Calculated values of volume per atom, minimum optical phonon frequency and maximum zone-centre phonon frequency without LO shift are given for 7 crystals that contain holmium. The calculations used MACE-MPA-0 in MACE.

| crystal | volume per atom (Å³) | min. optical phonon at Γ (cm⁻¹) | max. phonon at Γ, no LO shift (cm⁻¹) |
|---|---|---|---|
| HoOs2Sn2 (I4/mmm) | 21.6 | 30.5 | 226.9 |
| HoGa3Cd2Co (P-4m2) | 19.5 | 56.2 | 202.7 |
| HoScSb2 (R-3m) | 27.4 | 99.9 | 213.9 |
| HoIr2Sn2 (I4/mmm) | 21.2 | 64.2 | 238.9 |
| Ho2SO2 (P-3m1) | 16.4 | 95.5 | 437.9 |
| HoNiSb (half-Heusler) | 21.3 | 148.1 | 174.9 |
| HoOs2Ge2 (I4/mmm) | 18.0 | 65.5 | 258.1 |

The data show no evident relation between the minimum optical phonon frequency and the maximum zone-centre phonon frequency without LO shift. The highest minimum optical phonon frequency belongs to HoNiSb and the lowest minimum optical phonon frequency to HoOs2Sn2.